Mean nearest-neighbour distance and surface energy for films with (10-10) faces

For 12 films with (10-10) faces, the mean nearest-neighbour distance and surface energy were calculated in GPAW at the PBE level and are listed in the table.

| crystal | crystal structure | film | mean nearest-neighbour distance (Å) | surface energy (J/m²) |
|---|---|---|---|---|
| RbC8(10-10) | P6/mmm | 17.2 Å | 1.62 | 2.3 |
| AlN(10-10) | wurtzite | 10.8 Å | 1.85 | 2.1 |
| ZrTaB2(10-10) | R-3m | 3.9 Å | 2.18 | 2.8 |
| AlCo2Si2(10-10) | P-3m1 | 10.2 Å | 2.29 | 2.2 |
| LiCl(10-10) | wurtzite | 6.8 Å | 2.30 | 0.2 |
| AlP(10-10) | wurtzite | 16.8 Å | 2.36 | 0.8 |
| GaAs(10-10) | wurtzite | 17.5 Å | 2.47 | 0.5 |
| AlCu(10-10) | R-3m | 5.6 Å | 2.51 | 1.0 |
| CuAuGe2(10-10) | P-3m1 | 10.3 Å | 2.53 | 0.6 |
| Zn(10-10) | hcp | 11.4 Å | 2.63 | 0.7 |
| CrTe(10-10) | NiAs type | 7.2 Å | 2.82 | 0.4 |
| TlSe(10-10) | P6_3/mmc | 4.5 Å | 2.96 | 0.1 |

- Across the table the surface energy ranges from 0.1 J/m² for TlSe(10-10) to 2.8 J/m² for ZrTaB2(10-10).
- Crystals with a larger mean nearest-neighbour distance mostly have a lower surface energy.
- Compare Zn(10-10) and LiCl(10-10): the mean nearest-neighbour distance of Zn(10-10) is larger (2.63 Å against 2.30 Å), while its surface energy of 0.7 J/m² is higher than the 0.2 J/m² of LiCl(10-10).